The table lists the elastic constant C12, volume per atom, longitudinal speed of sound and elastic constant C44 of 11 crystals with the rock-salt structure, calculated with PBEsol in GPAW 26.7.0.

<table>
<tr><th>crystal</th><th>C12 (GPa)</th><th>volume per atom (Å³)</th><th>longitudinal speed of sound (km/s)</th><th>C44 (GPa)</th></tr>
<tr><td>CaO</td><td>58.95</td><td>13.64</td><td>8.1</td><td>76.8</td></tr>
<tr><td>SnO</td><td>75.75</td><td>15.91</td><td>4.4</td><td>14.5</td></tr>
<tr><td>PbO</td><td>61.06</td><td>17.34</td><td>3.8</td><td>28.5</td></tr>
<tr><td>ZrGe</td><td>34.88</td><td>19.78</td><td>5.2</td><td>23.3</td></tr>
<tr><td>MgSe</td><td>33.93</td><td>20.21</td><td>5.4</td><td>43.0</td></tr>
<tr><td>KH</td><td>6.17</td><td>21.63</td><td>4.5</td><td>10.1</td></tr>
<tr><td>RbH</td><td>4.57</td><td>25.92</td><td>3.0</td><td>7.7</td></tr>
<tr><td>RbCl</td><td>5.41</td><td>34.78</td><td>3.1</td><td>5.0</td></tr>
<tr><td>CsCl</td><td>5.10</td><td>40.91</td><td>2.7</td><td>3.7</td></tr>
<tr><td>CsBr</td><td>3.86</td><td>46.67</td><td>2.3</td><td>3.0</td></tr>
<tr><td>CsI</td><td>2.57</td><td>55.84</td><td>2.0</td><td>2.1</td></tr>
</table>

Where the volume per atom was larger, the elastic constant C12 was usually lower. This did not hold for SnO and CaO. SnO had a larger volume per atom (15.91 Å³, against 13.64 Å³ for CaO), and yet its elastic constant C12 was higher: 75.75 GPa against 58.95 GPa. Along CsCl 40.91 Å³, CsBr 46.67 Å³, CsI 55.84 Å³, with one element stepping down its group, each step raised the volume per atom.